Table of maximum atomic spin moment and gap between filled and empty levels for point defects in crystals that contain oxygen

For 9 point defects in crystals that contain oxygen, maximum atomic spin moment and gap between filled and empty levels were computed at the PBE level with CP2K 2026.2, as listed below. Before the calculations, each structure was relaxed using PBEsol.

| crystal | crystal structure | defect | max. spin moment of an atom (μB) | gap between filled and empty levels (eV) |
|---|---|---|---|---|
| SrTiO3 | Amm2 | Ti vacancy, cell of 29 atoms | 0.5 | 0.000 |
| ZrHfO4 | P2_1/m | In-doped, cell of 24 atoms | 0.5 | 0.271 |
| Zr3HfO8 | Pmm2 | F interstitial, cell of 25 atoms | 0.1 | 0.000 |
| BaScIO2 | Cmcm | Te-doped, cell of 30 atoms | 0.7 | 0.084 |
| HfGeO4 | I4_1/a | Hf vacancy, cell of 23 atoms | 0.0 | 0.000 |
| HfTiO4 | Pmn2_1 | N-doped, cell of 24 atoms | 0.8 | 0.736 |
| LuScSi2O7 | C2 | Lu interstitial, cell of 34 atoms | 0.3 | 0.123 |
| BaGaBH2O3 | P6_3/m | 25% Ge | 0.5 | 0.474 |
| CsAlO2 | I4_1/amd | Hg-doped, −1% biaxial strain in the (001) plane, cell of 32 atoms | 0.2 | 0.000 |

As a rule, the entries with larger gaps between filled and empty levels also show larger maximum atomic spin moments. The trend breaks for In-doped ZrHfO4 and Te-doped BaScIO2. Although the gap between filled and empty levels of In-doped ZrHfO4 is larger, at 0.271 eV against 0.084 eV, its maximum atomic spin moment of 0.5 μB is smaller than the 0.7 μB of Te-doped BaScIO2. The Lu interstitial in LuScSi2O7 and the Ti vacancy in SrTiO3 also go against the tendency. The gap between filled and empty levels of the Lu interstitial in LuScSi2O7 is larger, 0.123 eV compared with 0.000 eV, while the maximum atomic spin moment of the Lu interstitial in LuScSi2O7 is smaller, 0.3 μB compared with 0.5 μB for the Ti vacancy in SrTiO3.